The table below lists the minimum optical phonon frequency, mean nearest-neighbour distance and shear modulus of 15 crystals of space group Immm, all calculated with SevenNet-0 in SevenNet 0.13.0.

\begin{tabular}{lrrr}
\hline
crystal & min. optical phonon at Γ (cm⁻¹) & mean nearest-neighbour distance (Å) & shear modulus (GPa) \\
\hline
SiGe2SnO8 & -144.0 & 1.8653 & 103 \\
Sr2MnO3 & 71.3 & 2.2130 & 43 \\
Rb2NbAsP & 12.9 & 2.7973 & 16 \\
NiCu2Rh2 & 84.6 & 2.4610 & 55 \\
ZrHf3O8 & 74.2 & 2.0982 & 90 \\
TiSi2SnO8 & 110.9 & 1.8409 & 128 \\
ZrSi2SnO8 & 63.8 & 1.8543 & 117 \\
Fe2NiCu2 & 76.8 & 2.4574 & 45 \\
Zr2NbO6 & 63.1 & 2.1921 & 81 \\
ZrNb2O6 & 102.4 & 2.1736 & 64 \\
Zr4TiN5 & 111.0 & 2.2511 & 104 \\
HfTi4N5 & 111.6 & 2.1372 & 127 \\
Ti2CrN3 & 19.4 & 2.0826 & 85 \\
Ta2CrC3 & 82.5 & 2.1757 & 118 \\
YSc2Ga2N5 & -201.3 & 2.1950 & 98 \\
\hline
\end{tabular}

The mean nearest-neighbour distance ranges from 1.8409 Å for TiSi2SnO8 up to 2.7973 Å for Rb2NbAsP. In most of the table, the shear modulus falls as the mean nearest-neighbour distance rises, so that a larger mean nearest-neighbour distance tends to come with a lower shear modulus.

Zr4TiN5 and ZrNb2O6 go against this. Although Zr4TiN5 has the larger mean nearest-neighbour distance of the two (2.2511 Å and 2.1736 Å), its shear modulus of 104 GPa is higher than the 64 GPa of ZrNb2O6. Compare also Ta2CrC3 with Ti2CrN3: with 2.1757 Å against 2.0826 Å, the mean nearest-neighbour distance of Ta2CrC3 is larger, and still the shear modulus of Ta2CrC3 is higher, at 118 GPa against 85 GPa for Ti2CrN3. With mean nearest-neighbour distances of 2.1736 Å and 2.1372 Å, ZrNb2O6 and HfTi4N5 are almost alike in this respect, yet the shear modulus is 64 GPa for the one and 127 GPa for the other.

In the table of phonon frequencies, a negative value stands for an imaginary frequency. When one appears, the structure is not stable in this form.